Using rSCAN in VASP 6.6.1, we calculated the Fermi velocity and density of states near the Fermi level of 11 crystals that contain carbon, and the results are collected in the table below. Each structure had first been relaxed with PBEsol, a separate method from that used for the calculations themselves. Mean atomic masses come straight from the formulae rather than from the calculations.

| crystal | mean atomic mass (u) | mean Fermi velocity (×10⁵ m/s) | DOS within 0.2 eV of the Fermi level (states/eV per atom) |
|---|---|---|---|
| Si2GeC (P-4m2) | 35.20 | 5.017 | 0.18 |
| ZrTaCN (R3m) | 74.55 | 7.836 | 0.28 |
| SiSnC2 (Pmm2) | 42.70 | 6.663 | 0.31 |
| VSiSnC (P3m1) | 52.44 | 3.377 | 0.34 |
| HfMoCN (P3m1) | 75.11 | 3.631 | 0.35 |
| HfWSiC (R3m) | 100.61 | 4.072 | 0.35 |
| HfWCN (P3m1) | 97.09 | 3.682 | 0.36 |
| TaMoC2 (R-3m) | 75.23 | 6.066 | 0.42 |
| TaNbC2 (P-6m2) | 74.47 | 6.243 | 0.42 |
| HfVCN (R3m) | 63.86 | 4.179 | 0.42 |
| TaWCN (P4/mmm) | 97.70 | 6.710 | 0.49 |

ZrTaCN has the highest Fermi velocity in the table, 7.836 ×10⁵ m/s, and VSiSnC the lowest Fermi velocity, 3.377 ×10⁵ m/s. In this table, the Fermi velocity does not rise or fall in any consistent way with the density of states near the Fermi level. If the table is split in two, the 4 crystals that contain tantalum average 6.714 ×10⁵ m/s in Fermi velocity, while the remaining ones average 4.374 ×10⁵ m/s.